Crystals of space group R3m: formation energy, density and mean nearest-neighbour distance

Each row of the table is one of 12 crystals of space group R3m. The columns give the formation energy, density and mean nearest-neighbour distance. All entries were obtained with r2SCAN in VASP 6.6.1.

```
crystal       formation energy (eV/atom)  density (g/cm³)  mean nearest-neighbour distance (Å)
Sr3VPO8                            −3.17             4.48                                 1.82
ZrHfPb2O6                          −2.81             8.94                                 2.11
InGaZnO4                           −1.90             6.35                                 1.99
Zr4N3                              −1.71             6.96                                 2.27
ScGaIn2N4                          −0.54             7.19                                 2.24
TiWC                               −0.43            10.65                                 2.11
InAuTe2                            −0.28             6.92                                 2.75
Ga2In3Sb3As2                       −0.21             5.49                                 2.66
YTaCu8Ag2                          −0.06             9.81                                 2.56
Ga4Sb2PN                           −0.04             5.32                                 2.31
InBBiAs                             0.22             6.88                                 2.30
VGe2Sb                              0.25             6.59                                 2.59
```

- Sorted by formation energy, the table starts with Sr3VPO8 at −3.17 eV/atom. It ends with VGe2Sb at 0.25 eV/atom.
- The mean nearest-neighbour distance and the formation energy tend to rise together. This holds for most, though not necessarily all, entries.
- InAuTe2 does not fit this pattern when set beside InBBiAs. Its mean nearest-neighbour distance is larger, 2.75 Å against 2.30 Å. Its formation energy is lower, −0.28 eV/atom against 0.22 eV/atom.
- The tendency also fails for Zr4N3 relative to TiWC. Here Zr4N3 is the crystal with the larger mean nearest-neighbour distance, 2.27 Å as opposed to 2.11 Å. Its formation energy, however, is lower than that of TiWC, with −1.71 eV/atom as opposed to −0.43 eV/atom.